Below are 9 crystals of four elements with their density, maximum atomic spin moment and mean nearest-neighbour distance. All values are calculated: optPBE-vdW, run in VASP 6.6.1.

| crystal | structure | density (g/cm³) | max. spin moment of an atom (μB) | mean nearest-neighbour distance (Å) |
|---|---|---|---|---|
| Ba2LuRuO6 | Fm-3m | 7.36 | 1.92 | 2.1984 |
| La2MnNiO6 | R-3 | 6.83 | 2.88 | 2.0399 |
| La2MnZnO6 | R-3 | 6.74 | 2.70 | 2.0377 |
| La2MnCdO6 | R-3 | 6.73 | 2.72 | 2.0551 |
| Ba2LaRuO6 | R-3 | 6.33 | 1.98 | 2.1810 |
| CaCoNiSn2 | I-4m2 | 6.30 | 0.87 | 2.7010 |
| CaCoNiGe2 | I-4m2 | 6.00 | 0.66 | 2.5220 |
| CaLa2MnO6 | R-3 | 5.83 | 2.71 | 2.0572 |
| CrCoCuS4 | P222 | 3.46 | 1.49 | 2.1846 |

Crystals with a larger maximum atomic spin moment mostly have a smaller mean nearest-neighbour distance. La2MnCdO6 and La2MnZnO6 go against this. La2MnCdO6 has the larger maximum atomic spin moment (2.72 μB against 2.70 μB), yet its mean nearest-neighbour distance is larger: 2.0551 Å against 2.0377 Å.